# Density, mean nearest-neighbour distance and heat capacity at 300 K of crystals that contain selenium

The values of density, mean nearest-neighbour distance and heat capacity at 300 K in this table are calculated, not measured. They come from PET-OMAD-S runs in UPET 0.3.1 for 12 crystals that contain selenium.

```json
[
  {"crystal": "K4Li4Se3S (I4mm)", "density (g/cm³)": 2.7, "mean nearest-neighbour distance (Å)": 2.7869, "isobaric heat capacity at 300 K (J/(K·mol of atoms))": 23.8},
  {"crystal": "Ca4SeS3 (Pm-3m)", "density (g/cm³)": 3.0, "mean nearest-neighbour distance (Å)": 2.8464, "isobaric heat capacity at 300 K (J/(K·mol of atoms))": 23.8},
  {"crystal": "Rb2Se (antifluorite)", "density (g/cm³)": 3.3, "mean nearest-neighbour distance (Å)": 3.4430, "isobaric heat capacity at 300 K (J/(K·mol of atoms))": 25.2},
  {"crystal": "Mg3ZnSe4 (Cm)", "density (g/cm³)": 3.7, "mean nearest-neighbour distance (Å)": 2.5038, "isobaric heat capacity at 300 K (J/(K·mol of atoms))": 23.3},
  {"crystal": "MgZn3Se4 (Cm)", "density (g/cm³)": 4.8, "mean nearest-neighbour distance (Å)": 2.4539, "isobaric heat capacity at 300 K (J/(K·mol of atoms))": 23.6},
  {"crystal": "Ba4Se3S (Pm-3m)", "density (g/cm³)": 4.9, "mean nearest-neighbour distance (Å)": 3.2553, "isobaric heat capacity at 300 K (J/(K·mol of atoms))": 24.9},
  {"crystal": "ZnCdSeS (P3m1)", "density (g/cm³)": 5.1, "mean nearest-neighbour distance (Å)": 2.4411, "isobaric heat capacity at 300 K (J/(K·mol of atoms))": 23.6},
  {"crystal": "Zn3CdSe4 (Cm)", "density (g/cm³)": 5.5, "mean nearest-neighbour distance (Å)": 2.4639, "isobaric heat capacity at 300 K (J/(K·mol of atoms))": 23.9},
  {"crystal": "Zn2TeSe (P-4m2)", "density (g/cm³)": 5.6, "mean nearest-neighbour distance (Å)": 2.5066, "isobaric heat capacity at 300 K (J/(K·mol of atoms))": 24.0},
  {"crystal": "Cu2HgSiSe4 (I-42m)", "density (g/cm³)": 6.3, "mean nearest-neighbour distance (Å)": 2.3753, "isobaric heat capacity at 300 K (J/(K·mol of atoms))": 23.5},
  {"crystal": "La3YSe4 (Pm-3m)", "density (g/cm³)": 6.5, "mean nearest-neighbour distance (Å)": 2.9725, "isobaric heat capacity at 300 K (J/(K·mol of atoms))": 24.9},
  {"crystal": "HfSe2 (P2_1/c)", "density (g/cm³)": 8.4, "mean nearest-neighbour distance (Å)": 2.6574, "isobaric heat capacity at 300 K (J/(K·mol of atoms))": 24.0}
]
```

Of all entries, Rb2Se shows the highest heat capacity at 300 K (25.2 J/(K·mol of atoms)). The lowest heat capacity at 300 K belongs to Mg3ZnSe4 (23.3 J/(K·mol of atoms)). In this table, the mean nearest-neighbour distance tends to be larger where the heat capacity at 300 K is higher.

Zn2TeSe and Ca4SeS3 do not fit the tendency. The heat capacity at 300 K is 24.0 J/(K·mol of atoms) for Zn2TeSe and 23.8 J/(K·mol of atoms) for Ca4SeS3. The mean nearest-neighbour distance is 2.5066 Å for Zn2TeSe and 2.8464 Å for Ca4SeS3, so the mean nearest-neighbour distance of Zn2TeSe is smaller. Averaged over the 5 crystals that contain zinc, the heat capacity at 300 K is 23.7 J/(K·mol of atoms). Averaged over all others, it is 24.3 J/(K·mol of atoms).